### Crystals of space group C2/m: shear modulus, volume per atom and maximum zone-centre phonon frequency without LO shift

The following 13 crystals of space group C2/m are listed with their shear modulus, volume per atom and maximum zone-centre phonon frequency without LO shift, as calculated with SevenNet-l3i5 in the program SevenNet 0.13.0.

```json
[
  {"crystal": "Hf2NbVN4", "shear modulus (GPa)": 109, "volume per atom (Å³)": 10.8, "max. phonon at Γ, no LO shift (cm⁻¹)": 569.66},
  {"crystal": "W2MoSi6", "shear modulus (GPa)": 98, "volume per atom (Å³)": 13.7, "max. phonon at Γ, no LO shift (cm⁻¹)": 481.01},
  {"crystal": "Mg6ZnO7", "shear modulus (GPa)": 92, "volume per atom (Å³)": 9.7, "max. phonon at Γ, no LO shift (cm⁻¹)": 590.90},
  {"crystal": "Mo6C5", "shear modulus (GPa)": 70, "volume per atom (Å³)": 11.3, "max. phonon at Γ, no LO shift (cm⁻¹)": 612.99},
  {"crystal": "HfMo4N5", "shear modulus (GPa)": 45, "volume per atom (Å³)": 10.9, "max. phonon at Γ, no LO shift (cm⁻¹)": 608.94},
  {"crystal": "Zn2Cd5O7", "shear modulus (GPa)": 42, "volume per atom (Å³)": 12.7, "max. phonon at Γ, no LO shift (cm⁻¹)": 437.29},
  {"crystal": "Lu2Sn2O7", "shear modulus (GPa)": 36, "volume per atom (Å³)": 15.8, "max. phonon at Γ, no LO shift (cm⁻¹)": 863.25},
  {"crystal": "Zn2CuSnO4", "shear modulus (GPa)": 28, "volume per atom (Å³)": 13.4, "max. phonon at Γ, no LO shift (cm⁻¹)": 588.85},
  {"crystal": "Sb4PClO4", "shear modulus (GPa)": 25, "volume per atom (Å³)": 17.8, "max. phonon at Γ, no LO shift (cm⁻¹)": 492.81},
  {"crystal": "LiFeS2O8", "shear modulus (GPa)": 23, "volume per atom (Å³)": 12.2, "max. phonon at Γ, no LO shift (cm⁻¹)": 1225.73},
  {"crystal": "LaInAu2O4", "shear modulus (GPa)": 21, "volume per atom (Å³)": 17.7, "max. phonon at Γ, no LO shift (cm⁻¹)": 600.37},
  {"crystal": "Ba2Bi2Se3O2", "shear modulus (GPa)": 16, "volume per atom (Å³)": 27.5, "max. phonon at Γ, no LO shift (cm⁻¹)": 513.76},
  {"crystal": "Ba2PbBiS6", "shear modulus (GPa)": 8, "volume per atom (Å³)": 28.0, "max. phonon at Γ, no LO shift (cm⁻¹)": 254.53}
]
```

There is a tendency for the volume per atom to be smaller where the shear modulus is higher. One counterexample is W2MoSi6, whose shear modulus of 98 GPa is higher than that of HfMo4N5 (45 GPa), although its volume per atom, 13.7 Å³, is larger than the 10.9 Å³ of HfMo4N5.